The table below lists the volumes per atom of 15 crystals of three elements, as calculated with PET-MAD-S 1.6+D3(BJ) in UPET 0.3.1. Unlike the other columns, the mean atomic mass is not calculated but taken from the formula.

| crystal | structure | mean atomic mass (u) | volume per atom (Å³) |
|---|---|---|---|
| TiSiO4 | P321 | 23.3 | 18.03 |
| ScAl2N3 | P-3m1 | 23.5 | 10.93 |
| SiGeO4 | I-4m2 | 27.5 | 9.35 |
| NbAlO4 | C2/m | 30.6 | 11.68 |
| AlPS4 | I222 | 31.0 | 24.57 |
| Ga5InN6 | P31m | 45.6 | 11.89 |
| BaZr3O6 | R32 | 50.7 | 13.60 |
| ZrSnS4 | P-4m2 | 56.4 | 23.34 |
| LaCuO2 | R-3m | 58.6 | 17.76 |
| ZrHfS4 | P-3m1 | 66.3 | 22.53 |
| AlIn2As3 | Imm2 | 80.2 | 26.02 |
| GaInSe2 | P3m1 | 85.6 | 26.75 |
| YCuTe2 | P3m1 | 101.9 | 27.54 |
| Cs2HgS2 | Pbam | 106.1 | 36.41 |
| WTeSe | P3m1 | 130.1 | 23.03 |

As the mean atomic mass increases, the volume per atom mostly increases too. An exception is LaCuO2. Its mean atomic mass of 58.6 u exceeds the 31.0 u of AlPS4, but its volume per atom, 17.76 Å³, is smaller than that of AlPS4, 24.57 Å³. The volume per atom is largest for Cs2HgS2, at 36.41 Å³, and smallest for SiGeO4, at 9.35 Å³.